This table holds calculated minimum direct gaps for 15 crystals that contain niobium. The method was HSEsol, and the program VASP 6.6.1. Before these calculations, the structures were relaxed with r2SCAN, which is not the method used here. Mean atomic masses follow from the formulas alone and are not part of the computed results.

```
crystal     structure  minimum direct gap (eV)  mean atomic mass (u)
NbAlSi2O8       I-4m2                      5.2                  25.3
ScNbO4           P2/c                      5.0                  33.6
ScNbO4           Cmmm                      3.6                  33.6
TaNbV2O10          Pm                      2.4                  38.3
TaNb2VO10          Pm                      3.2                  41.3
YTaNbAlO8          P2                      5.0                  43.1
YScTaNbO8          P2                      5.4                  44.6
TaNbSb2O10         Pm                      3.7                  48.4
YTaNbInO8          P2                      5.0                  50.5
LaYTaNbO8          P2                      5.2                  52.5
LuYTaNbO8          P2                      5.3                  55.5
Ba2NbInO6       Fm-3m                      5.1                  57.8
ScNbPb2O6        Pmm2                      3.5                  64.8
ScNbPb2O6      P4/mmm                      2.4                  64.8
LaNbPb2O6        Pmm2                      3.0                  74.2
```

Of the crystals listed, 3 contain lead. Their mean minimum direct gap is 3.0 eV, while that of the others is 4.5 eV. The minimum direct gap does not follow the mean atomic mass in any evident way here.